Calculated maximum atomic spin moment and degree of spin polarisation near the Fermi level of crystals that contain oxygen

The following table contains calculated values of maximum atomic spin moment and degree of spin polarisation near the Fermi level for 9 crystals that contain oxygen. The calculations were carried out in VASP with r2SCAN. The crystal structures used here had been relaxed beforehand with a different method, PBE. No calculation is needed for the mean atomic mass, since it follows from the formula of each crystal.

| crystal | structure | max. spin moment of an atom (μB) | mean atomic mass (u) | degree of spin polarisation (%) |
|---|---|---|---|---|
| TiNbPb2O6 | P4/mmm | 0.4 | 65 | 25 |
| Sr2IrS2O2 | Imm2 | 0.6 | 66 | 67 |
| La2RuBiO6 | R3 | 0.8 | 68 | 100 |
| HfV2O6 | C222 | 1.0 | 42 | 100 |
| SrCaHfRuO6 | F-43m | 1.5 | 50 | 100 |
| NbVO4 | I-4m2 | 1.8 | 35 | 82 |
| Fe2O3 | R-3c | 2.3 | 32 | 32 |
| MnBO3 | R-3c | 3.9 | 23 | 100 |
| LaFe2SbO6 | R32 | 4.0 | 47 | 22 |

The maximum atomic spin moment does not follow the degree of spin polarisation near the Fermi level in any clear way for the crystals listed here.